Band gap, ionisation energy and electron affinity of films with (100) faces

The table lists the band gap, ionisation energy and electron affinity of 10 films with (100) faces, calculated with PBE+D3(BJ) in CP2K 2026.2. A relaxation with PBE provides the crystal structures used here.

| crystal | crystal structure | film | band gap (eV) | ionisation energy (eV) | electron affinity (eV) |
|---|---|---|---|---|---|
| LaLuO3(100) | Pnma | 9.0 Å | 3.0 | 5.2 | 2.22 |
| SnSiO4(100) | P2_1 | 4.6 Å | 2.8 | 8.0 | 5.19 |
| Ga2O3(100) | C2/m | 18.2 Å | 1.9 | 7.1 | 5.21 |
| Ag2IBr(100) | P4/nmm | 8.6 Å | 1.5 | 5.8 | 4.24 |
| Zn5TeSe2S2(100) | I-4m2 | 8.1 Å | 1.5 | 5.3 | 3.79 |
| Al2In3Sb3As2(100) | Imm2 | 4.4 Å | 1.0 | 4.9 | 3.90 |
| AlIn4P5(100) | I-4 | 13.9 Å | 1.0 | 4.4 | 3.35 |
| ZnGeN2(100) | Pna2_1 | 13.8 Å | 1.0 | 5.5 | 4.48 |
| Cu2GeSe3(100) | Imm2 | 4.0 Å | 0.7 | 4.8 | 4.11 |
| BaCdSbF(100) | P4/nmm | 7.0 Å | 0.5 | 3.2 | 2.73 |

Crystals with a higher ionisation energy mostly have a larger band gap as well. Compare Ag2IBr(100) with LaLuO3(100): Ag2IBr(100) has the higher ionisation energy (5.8 eV versus 5.2 eV) but the smaller band gap (1.5 eV versus 3.0 eV). Of all entries, LaLuO3(100) reaches the largest band gap (3.0 eV), while BaCdSbF(100) stays at the smallest (0.5 eV). LaLuO3(100) and Zn5TeSe2S2(100) have nearly the same ionisation energy (5.2 eV and 5.3 eV) but clearly different band gaps (3.0 eV and 1.5 eV).